Calculated maximum shift of a host atom, density of states near the Fermi level and outward shift of the neighbours for point defects in crystals that contain tin

So what's in the table: 7 point defects in crystals that contain tin, with maximum shift of a host atom, density of states near the Fermi level and outward shift of the neighbours for each, worked out using PBE in the unnamed plane-wave code.

```
crystal     crystal structure                                             defect  max. shift of a host atom (Å)  DOS within 0.4 eV of the Fermi level (states/eV per atom)  mean outward shift of neighbours (Å)
Si2GeSnC2                P3m1         Ge vacancy (site 2 of 2), cell of 47 atoms                          1.870                                                        0.1                                 −0.56
Si3GeSn2C4               P3m1         Si vacancy (next to 4 C), cell of 39 atoms                          0.339                                                        0.1                                  0.27
Si6GeSnC6                 R3m          C vacancy (site 5 of 6), cell of 41 atoms                          0.199                                                        0.2                                 −0.01
Mg2Sn2As3                 R3m  Mg-on-Sn antisite (6-fold site), cell of 28 atoms                          0.178                                                        0.3                                 −0.05
CuAg5Sn2                 Pmm2         Ag vacancy (site 2 of 3), cell of 31 atoms                          0.146                                                        0.3                                 −0.05
AlAg6Sn                  Pmm2         Ag vacancy (site 3 of 4), cell of 31 atoms                          0.130                                                        0.3                                 −0.04
Ag3Au3Sn2                Amm2         Au vacancy (site 1 of 2), cell of 31 atoms                          0.084                                                        0.3                                 −0.06
```

Density of states near the Fermi level and maximum shift of a host atom mostly pull in opposite directions in this table. The range of maximum shift of a host atom runs from 0.084 Å for the Au vacancy in Ag3Au3Sn2 up to 1.870 Å for the Ge vacancy in Si2GeSnC2. Take the 3 crystals that contain germanium: mean maximum shift of a host atom 0.803 Å. The others: mean maximum shift of a host atom 0.135 Å.